For 12 crystals of space group P2_1 that contain germanium, the lattice parameter b and formation energy were computed with r2SCAN in VASP 6.6.1. The table shows them.

| crystal | b (Å) | formation energy (eV/atom) |
|---|---|---|
| Ge4SnPb | 7.0046 | 0.12 |
| SiGe4Sn | 6.7113 | 0.04 |
| Pd4Ge2SnPb | 6.3644 | -0.40 |
| Pd4Si3Ge | 6.2435 | -0.48 |
| NaAgGeS3 | 6.2427 | -0.64 |
| SiGeAs2O | 6.1591 | -0.60 |
| WMoGe2 | 4.9700 | 0.04 |
| IrRuSiGe | 4.8500 | -0.38 |
| ZrGeO4 | 4.8235 | -2.71 |
| PdRuSiGe | 4.7646 | -0.40 |
| Pd2SiGe | 4.6387 | -0.31 |
| Ni2SiGe | 4.5175 | -0.21 |

The lattice parameter b ranges from 4.5175 Å for Ni2SiGe to 7.0046 Å for Ge4SnPb. For this set, the lattice parameter b and the formation energy appear unrelated. ZrGeO4 and PdRuSiGe show that a similar lattice parameter b need not mean a similar formation energy: 4.8235 Å and 4.7646 Å, but -2.71 eV/atom and -0.40 eV/atom.

Some of these crystals exist only on paper, and calculations like these do not tell whether all of them can be made.